A table of outward shift of the neighbours, maximum shift of a host atom and defect formation energy for point defects in crystals that contain gallium

For each of 11 point defects in crystals that contain gallium, the table shows the outward shift of the neighbours, maximum shift of a host atom and defect formation energy. These are calculated values (MACE-MPA-0, MACE).

```
crystal    crystal structure                                                                      defect  mean outward shift of neighbours (Å)  max. shift of a host atom (Å)  defect formation energy (eV)
Sc3Ga8Au3               Immm                                 Au vacancy (10-fold site), cell of 27 atoms                                 −0.15                           0.48                         0.530
Ga4As3P                   Cm                            P-on-As antisite (site 3 of 3), cell of 32 atoms                                 −0.06                           0.09                        −0.130
GaInN2                 P-4m2                                         In-on-Ga antisite, cell of 32 atoms                                  0.17                           0.17                         1.115
Ga5As3P2                Imm2                                          As-on-P antisite, cell of 30 atoms                                  0.07                           0.08                         0.140
Al7GaN8                   Cm                                  Al vacancy (site 6 of 7), cell of 31 atoms                                  0.24                           0.26                         8.836
GaInO3                   R-3                                         In-on-Ga antisite, cell of 40 atoms                                  0.12                           0.16                         0.936
Ga3As2P                 P3m1                            P-on-Ga antisite (site 2 of 6), cell of 36 atoms                                 −0.03                           0.11                         2.171
Ga4SbAsP2                I-4                            Sb-on-P antisite (site 2 of 2), cell of 32 atoms                                  0.20                           0.20                         0.871
Ga3AlN4                 Cmm2  Ga-on-Al antisite, +1% biaxial strain in the (110) plane, cell of 32 atoms                                  0.05                           0.05                         1.879
GaAlSb2                  R3m                 Ga-on-Sb antisite (next to 3 Al and 1 Ga), cell of 28 atoms                                 −0.13                           0.16                         1.134
ScGaN2                  R-3m                                                 N vacancy, cell of 27 atoms                                  0.01                           0.07                         2.991
```

By maximum shift of a host atom, the Au vacancy in Sc3Ga8Au3 comes out on top with 0.48 Å and the Ga-on-Al antisite in Ga3AlN4 at the bottom with 0.05 Å. There is no obvious link between the outward shift of the neighbours and the maximum shift of a host atom here.

Each defect is neutral, and any atom that is added or removed comes from or goes to the pure element.